**Crystals of three elements compared by effective electron mass, band gap and effective hole mass**

VASP 6.6.1 calculations at the revTPSS level gave the effective electron mass, band gap and effective hole mass of the 7 crystals of three elements listed here. Geometries were relaxed with PBE+D3(BJ) in a preceding step.

```
crystal	structure	electron mass (mₑ)	band gap (eV)	hole mass (mₑ)
GaInSe2	R3m	0.09	0.45	0.2
MgSn5O6	Pm	0.38	0.54	1.0
ZnSnO2	P4mm	0.43	0.66	0.8
Bi4TeS5	C2/m	0.19	0.68	0.3
HfPtS4	P2/m	0.43	0.70	0.6
Ga3InSe4	P3m1	0.10	0.71	0.2
TaSbCl8	Cmmm	0.60	1.09	0.8
```

As a rule, a larger effective electron mass goes with a larger effective hole mass in this table. One exception: ZnSnO2 has a larger effective electron mass than MgSn5O6 (0.43 mₑ against 0.38 mₑ), while its effective hole mass is smaller (0.8 mₑ against 1.0 mₑ).